The table lists the Poisson's ratio, volume per atom, Young's modulus and bulk modulus of 8 crystals that contain nickel, calculated with MACE-MPA-0 in MACE.

```
crystal,Poisson's ratio,volume per atom (Å³),Young's modulus (GPa),bulk modulus (GPa)
Ni3Ag3Sn2 (P4mm),0.354,16.15,77.21,88.4
NiPd3Pt2SiGe2 (Pm),0.390,14.73,108.13,163.6
AlCoNiCu (F-43m),0.387,11.62,111.83,164.8
NiCu2Pt (I4/mmm),0.343,12.73,157.56,167.5
TiNiGe (P-62m),0.295,13.98,195.29,159.2
Ti4Ni2PdPtSi4 (Pm),0.284,14.12,215.72,166.8
MnNi6Sn (P4/mmm),0.293,12.09,222.02,179.1
CoNi2Pt (Pmmm),0.312,12.31,234.90,208.0
```

CoNi2Pt has the highest bulk modulus in the table, 208.0 GPa, and Ni3Ag3Sn2 the lowest, 88.4 GPa. In most cases, a crystal with a higher Young's modulus also has a higher bulk modulus. The tendency does not hold for TiNiGe and AlCoNiCu: TiNiGe has the higher Young's modulus, 195.29 GPa against 111.83 GPa, but a lower bulk modulus, 159.2 GPa against 164.8 GPa. For the 4 crystals that contain platinum, the bulk modulus averages 176.5 GPa. The other crystals average 147.9 GPa.

Whether each of these crystals can be made is not shown by calculations of this kind, and a few of them exist only on paper.